## Results for crystals of space group C2/m: volume per atom, formation energy, density of states near the Fermi level and density

Below are 11 crystals of space group C2/m with their volume per atom, formation energy, density of states near the Fermi level and density. All values come from PBE calculations run in SIESTA 5.4.2.

```
crystal    volume per atom (Å³)  formation energy (eV/atom)  DOS within 0.2 eV of the Fermi level (states/eV per atom)  density (g/cm³)
Ta2Nb2VN5                10.557                       -1.14                                                       0.48            10.52
TiO                      10.896                       -2.57                                                       0.37             4.87
WN                       11.209                       -0.29                                                       0.19            14.65
Sr2HfRuO6                13.211                       -2.70                                                       0.28             6.92
FePt3                    14.988                       -0.16                                                       1.06            17.76
Al5Cu4Au                 14.995                       -0.24                                                       0.22             6.49
KYAg8                    22.954                        0.00                                                       0.32             7.17
Hg2P3                    23.620                        0.04                                                       0.16             6.95
In3Ge2                   25.032                        0.14                                                       0.44             6.50
Na6ZnSb2                 28.632                       -0.26                                                       0.27             2.88
Ca6MgAu                  33.998                       -0.18                                                       1.11             2.82
```

There is a general tendency for the volume per atom to be larger in crystals where the formation energy is higher. The tendency does not hold for FePt3 and Na6ZnSb2. With a formation energy of -0.16 eV/atom against -0.26 eV/atom, FePt3 still has a volume per atom of 14.988 Å³, which is smaller than the 28.632 Å³ of Na6ZnSb2. Hg2P3 and Ca6MgAu form a further exception. Hg2P3's formation energy is higher, at 0.04 eV/atom against -0.18 eV/atom, and still its volume per atom is smaller: 23.620 Å³ against 33.998 Å³ for Ca6MgAu. The highest formation energy in the table belongs to In3Ge2 (0.14 eV/atom), the lowest to Sr2HfRuO6 (-2.70 eV/atom).